The table lists the band gaps of 7 crystals that contain oxygen, calculated with PBE in GPAW 26.7.0. The mean atomic mass follows from the formula of each crystal and therefore does not depend on the calculations. Measured band gaps are usually larger than those calculated with PBE. Such calculations leave open whether all these crystals can be made. Several of them exist only on paper.

```
crystal           mean atomic mass (u)  band gap (eV)
Y3ScO6 (R3)                      40.77          4.631
GePbS2O2 (Cmmm)                  62.66          0.000
Sr2RuS2O2 (Imm2)                 53.20          0.000
NaTaAgSbO6 (R3)                  52.96          1.922
NaTe2O6 (Fd-3m)                  41.58          0.000
ZrTi2O6 (Immm)                   31.44          1.454
TiGeO4 (P2_1)                    30.75          4.031
```

With some exceptions, the crystals with higher mean atomic masses are those with smaller band gaps. Compare Y3ScO6 (mean atomic mass 40.77 u, band gap 4.631 eV) with ZrTi2O6 (mean atomic mass 31.44 u, band gap 1.454 eV). The mean atomic mass is higher for Y3ScO6, but the band gap is larger, contrary to the tendency.